# Band gap and effective electron mass for a set of crystals of space group Pm

For 6 crystals of space group Pm, the table gives the band gap and effective electron mass as calculated with PBE+D3(BJ). The calculations were run in VASP. The structures used here come from an earlier relaxation with PBEsol, not with the method used for these values. I added the mean atomic mass for comparison. It comes from the formula, not from the calculations.

| crystal | band gap (eV) | electron mass (mₑ) | mean atomic mass (u) |
|---|---|---|---|
| KCuH2O2 | 0.594 | 0.62 | 23 |
| Ge2SnN4 | 1.150 | 0.19 | 46 |
| ZnHgSe2O8 | 1.473 | 0.30 | 46 |
| ZnHgSeSO8 | 1.859 | 0.37 | 42 |
| SiGe4SnN8 | 1.912 | 0.26 | 39 |
| ZnHgS2O8 | 2.269 | 0.45 | 38 |

As a rule, a higher mean atomic mass goes with a smaller effective electron mass in this table, with some exceptions. This does not hold for ZnHgSe2O8 and SiGe4SnN8. Although ZnHgSe2O8 has a higher mean atomic mass, 46 u against 39 u, its effective electron mass of 0.30 mₑ is larger than the 0.26 mₑ of SiGe4SnN8. Of all the crystals here, KCuH2O2 has the largest effective electron mass (0.62 mₑ), while Ge2SnN4 has the smallest (0.19 mₑ).

Calculations of this kind don't show whether all of these crystals can be made, and some of them exist only on paper.